Maximum shift of a host atom and outward shift of the neighbours for a set of point defects in crystals that contain titanium

The maximum shift of a host atom and outward shift of the neighbours of 10 point defects in crystals that contain titanium were calculated with MACE-MPA-0 in MACE, and the results are collected in the following table.

```
crystal	crystal structure	defect	max. shift of a host atom (Å)	mean outward shift of neighbours (Å)
TiTaN2	P-3m1	Ti-on-Ta antisite, cell of 36 atoms	0.05	0.0
Ti2VGeO8	Cmm2	Ge-on-Ti antisite (site 2 of 2), cell of 24 atoms	0.05	0.0
Ti4GaBiC2	P-6m2	Ga vacancy, cell of 31 atoms	0.06	0.0
ZrTiN2	P4/mmm	Ti vacancy, cell of 31 atoms	0.11	0.1
Ti4C3N	Pm-3m	N vacancy, cell of 31 atoms	0.12	0.1
Ti2CN	R-3m	C vacancy, cell of 27 atoms	0.12	0.1
Ba2ZrTiO6	Fm-3m	O vacancy, cell of 39 atoms	0.13	0.1
TiNb2MoN4	P-3m1	Mo vacancy, cell of 31 atoms	0.13	0.0
TiSiO4	Pnc2	Ti vacancy, cell of 23 atoms	0.16	0.1
Li2TiSiO5	P4/nmm	Si vacancy, cell of 35 atoms	0.29	0.3
```

A larger maximum shift of a host atom is, for most entries, accompanied by a larger outward shift of the neighbours. The trend does not hold for the Mo vacancy in TiNb2MoN4 and the Ti vacancy in ZrTiN2. Although the maximum shift of a host atom of the Mo vacancy in TiNb2MoN4, 0.13 Å, is larger than that of the Ti vacancy in ZrTiN2, 0.11 Å, the outward shift of the neighbours of the Mo vacancy in TiNb2MoN4 (0.0 Å) is smaller than that of the Ti vacancy in ZrTiN2 (0.1 Å).